We calculated the lattice parameter a, maximum zone-centre phonon frequency without LO shift and basal-plane product of resistivity and mean free path of 8 crystals of space group I4/mmm that contain carbon. The method was r2SCAN, and the program was the unnamed code.

```
crystal,a (Å),"max. phonon at Γ, no LO shift (cm⁻¹)",basal-plane product of resistivity and mean free path (×10⁻¹⁶ Ω m²)
Ti2VCN2,2.96,692.44,6.21
ZrV2C3,3.11,719.57,8.85
HfTi2CN2,3.12,636.16,8.76
HfTi2C3,3.15,685.76,31.23
Zr2HfCN2,3.25,558.21,9.03
Li2YB2C,3.57,1410.03,13.61
YC2,3.68,1680.28,12.44
LaC2,3.95,1689.49,14.97
```

In most cases, a crystal with a larger lattice parameter a also has a larger basal-plane product of resistivity and mean free path. This is a tendency, not a law. HfTi2C3 and YC2 are a counterexample. With 3.68 Å against 3.15 Å, YC2 has the larger lattice parameter a. But its basal-plane product of resistivity and mean free path is smaller: 12.44 ×10⁻¹⁶ Ω m², against 31.23 ×10⁻¹⁶ Ω m² for HfTi2C3.